Crystals of space group Pmmm that contain silicon, densities of states near the Fermi level

We calculated densities of states near the Fermi level for 9 crystals of space group Pmmm that contain silicon with PBE, running SIESTA. The values follow. Relaxation of the structures was done earlier, with PBEsol. The mean atomic mass column follows directly from each formula. Whether every crystal here can actually be made is not shown by calculations of this kind. Some exist only on paper.

```
crystal     mean atomic mass (u)  DOS within 0.2 eV of the Fermi level (states/eV per atom)
Hf2TiTaSi4                    87                                                      0.521
ZrHfV2Si4                     60                                                      0.557
ZrHfTa2Si4                    93                                                      0.443
Ti3NbSi4                      44                                                      0.587
Ti3VSi4                       38                                                      0.643
ZrHf3Si4                      92                                                      0.428
Ti3TaSi4                      55                                                      0.594
ZrTi2TaSi4                    60                                                      0.563
Ti2ZnSi                       47                                                      0.764
```

A higher mean atomic mass tends to go with a lower density of states near the Fermi level, with some exceptions. An exception is ZrHfTa2Si4. Its mean atomic mass, 93 u, is higher than that of ZrHf3Si4, 92 u, but its density of states near the Fermi level, 0.443 states/eV per atom, is higher than the 0.428 states/eV per atom of ZrHf3Si4. Mean density of states near the Fermi level: 0.487 states/eV per atom for the 4 crystals that contain hafnium, 0.630 states/eV per atom for the others. Ti2ZnSi has the highest density of states near the Fermi level in the table, 0.764 states/eV per atom. The lowest belongs to ZrHf3Si4, with 0.428 states/eV per atom. For Ti3VSi4 0.643 states/eV per atom, Ti3NbSi4 0.587 states/eV per atom, Ti3TaSi4 0.594 states/eV per atom, which differ only in one element from the same group, the density of states near the Fermi level follows no single direction.